Effective electron mass, effective hole mass and minimum direct gap for a set of crystals of four elements

I ran r2SCAN+rVV10 calculations in VASP 6.6.1 for 14 crystals of four elements, and the table below gives the effective electron mass, effective hole mass and minimum direct gap that came out of them. The crystal structures themselves had been relaxed beforehand with PBE.

<table>
<tr><th>crystal</th><th>structure</th><th>electron mass (mₑ)</th><th>hole mass (mₑ)</th><th>minimum direct gap (eV)</th></tr>
<tr><td>TaPb2BiO6</td><td>Amm2</td><td>0.57</td><td>0.69</td><td>2.3</td></tr>
<tr><td>CdPb3Te3S</td><td>Pmm2</td><td>0.45</td><td>0.53</td><td>1.0</td></tr>
<tr><td>AlGa3InP5</td><td>R3m</td><td>0.16</td><td>0.30</td><td>1.5</td></tr>
<tr><td>NaLuTi2O6</td><td>Amm2</td><td>1.87</td><td>1.50</td><td>3.3</td></tr>
<tr><td>NaMn2InS4</td><td>I-42m</td><td>0.48</td><td>2.02</td><td>2.4</td></tr>
<tr><td>SnPb4SeS4</td><td>I4mm</td><td>0.24</td><td>0.20</td><td>0.5</td></tr>
<tr><td>LuAlGa2S6</td><td>R3</td><td>0.41</td><td>1.18</td><td>1.6</td></tr>
<tr><td>KSn2BiO6</td><td>Amm2</td><td>0.31</td><td>1.61</td><td>2.3</td></tr>
<tr><td>Mg3TeSeS</td><td>P3m1</td><td>0.23</td><td>0.50</td><td>1.9</td></tr>
<tr><td>LaLuAl2O6</td><td>I-42m</td><td>0.69</td><td>1.13</td><td>4.3</td></tr>
<tr><td>AlGaInP3</td><td>P3m1</td><td>0.13</td><td>0.27</td><td>1.4</td></tr>
<tr><td>KNa2SbI6</td><td>P4/m</td><td>0.13</td><td>0.82</td><td>0.6</td></tr>
<tr><td>SiGeSn2O8</td><td>Pm</td><td>0.24</td><td>1.60</td><td>1.8</td></tr>
<tr><td>AlGa3InAs5</td><td>R3m</td><td>0.04</td><td>0.11</td><td>0.4</td></tr>
</table>

The largest minimum direct gap belongs to LaLuAl2O6 and the smallest minimum direct gap belongs to AlGa3InAs5, with values of 4.3 eV and 0.4 eV. The effective electron mass follows the minimum direct gap fairly well, in the sense that crystals whose minimum direct gap is larger mostly have a larger effective electron mass too. Not every pair fits, though. Mg3TeSeS has a minimum direct gap of 1.9 eV and CdPb3Te3S one of 1.0 eV, so Mg3TeSeS is the one with the larger minimum direct gap, and still its effective electron mass of 0.23 mₑ is smaller than the 0.45 mₑ of CdPb3Te3S. The mean minimum direct gap is 3.1 eV for the 3 crystals that contain lutetium and 1.5 eV for all the others.